Table of band gap, electron affinity, surface energy and ionisation energy for films that contain phosphorus

This table gives calculated values of the band gap, electron affinity, surface energy and ionisation energy for 7 films that contain phosphorus. All values come from WC calculations run in SIESTA 5.4.2.

| crystal | crystal structure | film | band gap (eV) | electron affinity (eV) | surface energy (J/m²) | ionisation energy (eV) |
|---|---|---|---|---|---|---|
| Al3As2P(010) | Imm2 | 6.0 Å | 0.421 | 5.01 | 0.9 | 5.428 |
| LiZnP(110) | half-Heusler | 14.2 Å | 1.039 | 2.97 | 0.8 | 4.004 |
| In2PN(11-20) | P3m1 | 5.8 Å | 0.654 | 4.51 | 0.7 | 5.168 |
| Li2ZnCdP2(11-20) | R3m | 4.2 Å | 1.599 | 2.45 | 0.7 | 4.052 |
| GaInAsP(11-20) | R3m | 6.1 Å | 0.369 | 4.65 | 0.6 | 5.021 |
| GaIn2P3(100) | I-4m2 | 4.0 Å | 1.531 | 3.70 | 0.6 | 5.234 |
| InBP2(11-20) | R3m | 3.7 Å | 1.253 | 4.17 | 0.3 | 5.421 |

With 5.01 eV, the electron affinity of Al3As2P(010) is the largest in this table. The electron affinity of Li2ZnCdP2(11-20), 2.45 eV, is the smallest. The band gap and the electron affinity tend to move in opposite directions in this table, although not every pair of crystals follows the pattern. Al3As2P(010) and GaInAsP(11-20) go against this tendency. The band gap is 0.421 eV for Al3As2P(010) and 0.369 eV for GaInAsP(11-20), so it is larger for Al3As2P(010), but the electron affinity of Al3As2P(010) is larger: 5.01 eV compared with 4.65 eV. Among the crystals in the table, 4 contain indium. Their mean electron affinity is 4.26 eV, compared with 3.48 eV for all others.